Values of volumes per atom for crystals that contain sodium

Calculations with PET-OMat-S in UPET 0.3.1 yield the volumes per atom of the 8 crystals that contain sodium in the table. Only the mean atomic mass is taken directly from the formula.

| crystal | volume per atom (Å³) | mean atomic mass (u) |
|---|---|---|
| NaAlH2CO5 (Imma) | 10.1 | 14.40 |
| KNaTa2O6 (Amm2) | 12.8 | 52.00 |
| Na2MnN2 (P-3m1) | 13.6 | 25.79 |
| NaZr2CoF11 (C2/m) | 14.7 | 31.56 |
| Na3Ag2Cl5 (C2/m) | 22.7 | 46.20 |
| Na2Cu3AgCl6 (P31m) | 23.7 | 46.43 |
| NaBi2 (cubic Laves) | 34.7 | 146.98 |
| Na2PtI6 (Fm-3m) | 39.0 | 111.38 |

Of the crystals listed, Na2PtI6 has the largest volume per atom, at 39.0 Å³, and NaAlH2CO5 the smallest volume per atom, at 10.1 Å³. As a tendency, crystals whose volume per atom is larger also have a higher mean atomic mass. The tendency does not hold for NaZr2CoF11 and KNaTa2O6: the volume per atom of NaZr2CoF11 is larger (14.7 Å³ against 12.8 Å³), but its mean atomic mass, 31.56 u, is lower than that of KNaTa2O6, 52.00 u.